Using Elk 10.4.9, the Fermi velocity and density of states near the Fermi level of the 8 elemental crystals collected in this table were computed with LDA. Before these calculations, the structures had been relaxed with PBE.

| crystal | mean Fermi velocity (×10⁵ m/s) | DOS within 0.2 eV of the Fermi level (states/eV per atom) |
|---|---|---|
| Ag (hcp) | 13.14 | 0.3 |
| Al (bcc) | 16.57 | 0.4 |
| Mo (bcc) | 7.73 | 0.6 |
| Ti (P6/mmm) | 2.20 | 1.0 |
| W (fcc) | 4.71 | 1.3 |
| Mo (hcp) | 5.09 | 1.3 |
| Ca (I4/mmm) | 2.94 | 1.5 |
| La (I4/mmm) | 3.56 | 2.2 |

At the upper end of the range of density of states near the Fermi level lies La with 2.2 states/eV per atom, and at the lower end Ag with 0.3 states/eV per atom. There is a general tendency for the Fermi velocity to be lower where the density of states near the Fermi level is higher. This does not hold for La compared with Ti. With a higher density of states near the Fermi level, 2.2 states/eV per atom versus 1.0 states/eV per atom, La nonetheless has a higher Fermi velocity, 3.56 ×10⁵ m/s versus 2.20 ×10⁵ m/s.